The table lists volume per atom and width of the top valence band for 10 crystals that contain silicon, calculated with PBEsol in the unnamed code.

```
crystal     structure  volume per atom (Å³)  top valence band width (eV)
In2Si2O7         C2/m                  12.0                         0.29
SiC       zinc blende                  10.3                         4.75
SiO2           P6_322                  15.9                         0.56
SiO2           rutile                   7.8                         2.67
SiO2           I4/mmm                  17.6                         0.36
SiC          wurtzite                  10.3                         3.93
SiS2             Ibam                  26.1                         0.82
SiO2         P4_12_12                  14.8                         0.63
FeSi            P2_13                  10.7                         0.70
Si3N4          P6_3/m                  10.5                         1.38
```

Of all entries, SiC (zinc blende) shows the largest width of the top valence band (4.75 eV) and In2Si2O7 the smallest (0.29 eV). Crystals with a larger volume per atom tend to have a smaller width of the top valence band. Compared with In2Si2O7, SiS2 has a larger volume per atom (26.1 Å³ against 12.0 Å³) but a larger width of the top valence band (0.82 eV against 0.29 eV), contrary to the tendency. SiC (zinc blende) and Si3N4 have nearly the same volume per atom (10.3 Å³ and 10.5 Å³) but clearly different widths of the top valence band (4.75 eV and 1.38 eV). Separating the 5 crystals that contain oxygen from the others gives mean widths of the top valence band of 0.90 eV and 2.32 eV, respectively.